For 8 films with (100) faces, the surface energy and mean nearest-neighbour distance were calculated with UPET 0.3.1 at the PET-OMAD-S level. The results are given in the table.

\begin{tabular}{lrrrr}
\hline
crystal & crystal structure & film & surface energy (J/m²) & mean nearest-neighbour distance (Å) \\
\hline
KGa2In2(100) & I4/mmm & 9.2 Å & 0.49 & 2.84 \\
AlGa2SbP2(100) & I-4m2 & 6.1 Å & 0.76 & 2.40 \\
RuTeSe(100) & Pmn2\_1 & 9.8 Å & 1.17 & 2.44 \\
Al4CuPt(100) & I422 & 12.2 Å & 1.48 & 2.52 \\
TiTaSi3Ge(100) & C2 & 4.3 Å & 1.74 & 2.55 \\
WMoSi4(100) & C2/m & 7.8 Å & 2.45 & 2.54 \\
TaMo(100) & Cmmm & 9.6 Å & 3.35 & 2.68 \\
VCoSi(100) & Pnma & 6.0 Å & 3.39 & 2.28 \\
\hline
\end{tabular}

Of all entries, VCoSi(100) has the highest surface energy and KGa2In2(100) the lowest, with 3.39 J/m² and 0.49 J/m² respectively. No clear relation between the mean nearest-neighbour distance and the surface energy is apparent in this table. When the crystals are divided according to whether they contain silicon, mean surface energies of 2.53 J/m² (for the 3 that do) and 1.45 J/m² (for the others) are found.